**Table of basal-plane Drude plasma energy and electron mean free path at 300 K for crystals of space group P-3m1**

Calculations with r2SCAN in the unnamed plane-wave code gave the basal-plane Drude plasma energy and electron mean free path at 300 K listed here for 7 crystals of space group P-3m1.

```
crystal  basal-plane Drude plasma energy (eV)  electron mean free path at 300 K (nm)
Ir3Si2                                  6.808                                  34.79
Al2Cu                                   8.427                                  22.46
In3Pt2                                  5.879                                  20.68
HfNb2C3                                 5.550                                   4.53
TiNb2C3                                 6.140                                   4.30
ZrNb2C3                                 5.532                                   4.30
Ti2VC3                                  4.151                                   4.18
```

Across the table, the electron mean free path at 300 K tends to be longer in crystals whose basal-plane Drude plasma energy is higher. TiNb2C3 and HfNb2C3 go against this tendency. The basal-plane Drude plasma energy of TiNb2C3 is higher (6.140 eV against 5.550 eV), yet its electron mean free path at 300 K is shorter: 4.30 nm against 4.53 nm. The longest electron mean free path at 300 K in the table belongs to Ir3Si2, at 34.79 nm, and the shortest to Ti2VC3, at 4.18 nm.